This data set lists the minimum direct gap and volume per atom of 9 crystals of three elements, all calculated with vdW-DF-cx in VASP.

| crystal | minimum direct gap (eV) | volume per atom (Å³) |
|---|---|---|
| ZnPbSe2 (P3m1) | 1.3 | 29.280 |
| Ge2As2Te5 (P-3m1) | 0.3 | 27.030 |
| GaInS2 (P6_3mc) | 1.1 | 23.714 |
| MoSeS (P-6m2) | 0.9 | 18.743 |
| Mo2SeS3 (P3m1) | 1.3 | 18.155 |
| ScAuO2 (R-3m) | 1.9 | 13.681 |
| TiGeO3 (cubic perovskite) | 2.1 | 11.411 |
| HfSnO4 (P-4m2) | 2.0 | 11.252 |
| SiGe5N8 (R-3m) | 2.1 | 9.947 |

The volumes per atom and minimum direct gaps in the table broadly move in opposite directions, so that a crystal with a larger volume per atom usually has a smaller minimum direct gap. An example that runs the other way is ZnPbSe2, whose volume per atom of 29.280 Å³ is larger than the 18.743 Å³ of MoSeS, while its minimum direct gap, 1.3 eV, is larger than the 0.9 eV found for MoSeS. The volume per atom ranges from 9.947 Å³ for SiGe5N8 up to 29.280 Å³ for ZnPbSe2.